# Formation energy, maximum atomic spin moment and band gap on the k-point mesh of crystals of space group C2/c

Values of formation energy, maximum atomic spin moment and band gap on the k-point mesh for 9 crystals of space group C2/c follow. They were calculated with PBE+U in VASP 6.6.1. Gaps under 0.1 eV are given as zero. The mean atomic mass is not calculated but follows from the formula.

```json
[
  {"crystal": "Fe2AgF7", "formation energy (eV/atom)": -2.386, "max. spin moment of an atom (μB)": 4.4, "gap on the k-point mesh (eV)": 1.8, "mean atomic mass (u)": 35.3},
  {"crystal": "CrNiSiO5", "formation energy (eV/atom)": -2.254, "max. spin moment of an atom (μB)": 2.2, "gap on the k-point mesh (eV)": 0.6, "mean atomic mass (u)": 27.3},
  {"crystal": "LiCrSi2O6", "formation energy (eV/atom)": -2.928, "max. spin moment of an atom (μB)": 2.9, "gap on the k-point mesh (eV)": 3.2, "mean atomic mass (u)": 21.1},
  {"crystal": "CaCr4O7", "formation energy (eV/atom)": -2.235, "max. spin moment of an atom (μB)": 3.0, "gap on the k-point mesh (eV)": 0.8, "mean atomic mass (u)": 30.0},
  {"crystal": "Li4NiBiO6", "formation energy (eV/atom)": -1.777, "max. spin moment of an atom (μB)": 1.2, "gap on the k-point mesh (eV)": 0.8, "mean atomic mass (u)": 32.6},
  {"crystal": "VRu2O6", "formation energy (eV/atom)": -1.676, "max. spin moment of an atom (μB)": 1.5, "gap on the k-point mesh (eV)": 0.0, "mean atomic mass (u)": 38.8},
  {"crystal": "Ca3FeGe2O8", "formation energy (eV/atom)": -2.642, "max. spin moment of an atom (μB)": 3.7, "gap on the k-point mesh (eV)": 2.4, "mean atomic mass (u)": 32.1},
  {"crystal": "Eu2Re3B6", "formation energy (eV/atom)": -0.264, "max. spin moment of an atom (μB)": 6.6, "gap on the k-point mesh (eV)": 0.0, "mean atomic mass (u)": 84.3},
  {"crystal": "SrCoF5", "formation energy (eV/atom)": -3.116, "max. spin moment of an atom (μB)": 3.3, "gap on the k-point mesh (eV)": 2.3, "mean atomic mass (u)": 34.5}
]
```

As the band gap on the k-point mesh rises, the formation energy mostly falls. Compared with CrNiSiO5, Li4NiBiO6 has the larger band gap on the k-point mesh (0.8 eV against 0.6 eV), yet its formation energy of -1.777 eV/atom is higher than the -2.254 eV/atom of CrNiSiO5.